Using the unnamed code at the r2SCAN level, we calculated the volume per atom, density, maximum zone-centre phonon frequency without LO shift and minimum optical phonon frequency of 12 crystals that contain arsenic. The results are tabulated below.

\begin{tabular}{lrrrrr}
\hline
crystal & structure & volume per atom (Å³) & density (g/cm³) & max. phonon at Γ, no LO shift (cm⁻¹) & min. optical phonon at Γ (cm⁻¹) \\
\hline
Cd2AsH & P4/mmm & 18.33 & 6.813 & 551 & -32 \\
AlGaAs2N4 & P3m1 & 14.68 & 4.279 & 857 & -27 \\
Rb4CdAsP & R3m & 41.88 & 3.173 & 331 & 34 \\
Ba3As2O8 & R-3m & 15.81 & 5.574 & 837 & 50 \\
Al2In2As3P & Amm2 & 24.83 & 4.509 & 387 & 51 \\
AlIn3As4 & P-43m & 26.93 & 5.173 & 328 & 54 \\
AlInAs2 & R3m & 25.56 & 4.737 & 353 & 59 \\
Al3CuAs2Se2 & P-4m2 & 22.24 & 4.221 & 404 & 61 \\
AlGaInAs3 & Imm2 & 24.60 & 4.909 & 365 & 62 \\
Al2Ga3As5 & Imm2 & 22.81 & 4.643 & 368 & 69 \\
PtGeAs & half-Heusler & 18.63 & 10.182 & 159 & 156 \\
B2AsN & P-4m2 & 9.54 & 4.810 & 862 & 326 \\
\hline
\end{tabular}

Crystals with a larger volume per atom generally have a lower maximum zone-centre phonon frequency without LO shift, although the trend is not without exceptions. For Al2In2As3P and PtGeAs the pattern is reversed: Al2In2As3P has the larger volume per atom (24.83 Å³ vs 18.63 Å³) but the higher maximum zone-centre phonon frequency without LO shift (387 cm⁻¹ vs 159 cm⁻¹). A negative value in the table denotes an imaginary frequency, which indicates that the structure is not stable in this form.